### Calculated outward shift of the neighbours and maximum shift of a host atom of point defects in crystals that contain aluminium

This table holds 14 point defects in crystals that contain aluminium. The outward shift of the neighbours and maximum shift of a host atom shown for each were calculated with SevenNet-l3i5+D3(BJ) in SevenNet 0.13.0.

| crystal | crystal structure | defect | mean outward shift of neighbours (Å) | max. shift of a host atom (Å) |
|---|---|---|---|---|
| Al4GaP5 | R3m | Ga-on-Al antisite (site 3 of 4), cell of 30 atoms | 0.01 | 0.01 |
| Al2Ga5InN8 | I-4m2 | Al-on-Ga antisite (site 1 of 2), cell of 32 atoms | −0.05 | 0.05 |
| AlCl3 | C2/m | Cl vacancy (site 2 of 2), +2.4% biaxial strain in the (001) plane, cell of 31 atoms | 0.32 | 0.43 |
| Al2GaN3 | Cm | N vacancy (site 2 of 6), cell of 35 atoms | −0.07 | 0.11 |
| Al2AsPO8 | P222 | O vacancy (next to 1 Al and 1 As), cell of 23 atoms | 0.63 | 1.56 |
| AlP | wurtzite | Al vacancy, cell of 35 atoms | −0.29 | 0.29 |
| SrAlGeH | P3m1 | Sr vacancy, cell of 35 atoms | 0.04 | 0.09 |
| AlGa2As3 | Imm2 | As-on-Al antisite, cell of 30 atoms | 0.07 | 0.08 |
| Sc3Al2GaN6 | R3 | N vacancy (site 2 of 4), cell of 23 atoms | −0.02 | 0.04 |
| Sc2AlInN4 | R-3m | Sc-on-In antisite, cell of 32 atoms | −0.04 | 0.04 |
| Al5GaN6 | P3m1 | N vacancy (site 2 of 6), cell of 47 atoms | −0.06 | 0.10 |
| GaAlP2 | P-4m2 | Al-on-Ga antisite, cell of 32 atoms | −0.01 | 0.01 |
| AlIn3P4 | P-43m | P-on-In antisite, cell of 32 atoms | −0.19 | 0.20 |
| Ga3AlN4 | P3m1 | N vacancy (site 4 of 4), cell of 31 atoms | −0.12 | 0.16 |

Maximum shift of a host atom does not follow outward shift of the neighbours here in any way I can make out. The outward shift of the neighbours ranges from −0.29 Å for the Al vacancy in AlP up to 0.63 Å for the O vacancy in Al2AsPO8.